## Table of band gaps for crystals of space group Amm2 that contain chlorine

Calculations with PBE in FLEUR MaX-R8.1 gave the band gaps of 6 crystals of space group Amm2 that contain chlorine, which are listed in the table. The structures used here had first been relaxed with PBEsol. The mean atomic mass in the table was not a result of the calculations but followed from the formula.

```
crystal       band gap (eV)  mean atomic mass (u)
Au2BrCl                0.00                127.32
SnPbSbCl               0.00                120.78
CdSnSbCl               0.00                 97.08
Ag2Bi2TeSCl4           1.44                 93.52
In2BrCl                0.73                 86.25
Li2BrCl                4.33                 32.31
```

Where the band gap was larger, the mean atomic mass was mostly lower. Not every pair followed it. Ag2Bi2TeSCl4 had a larger band gap than In2BrCl (1.44 eV against 0.73 eV), but a mean atomic mass of 93.52 u, which was higher than the 86.25 u of In2BrCl.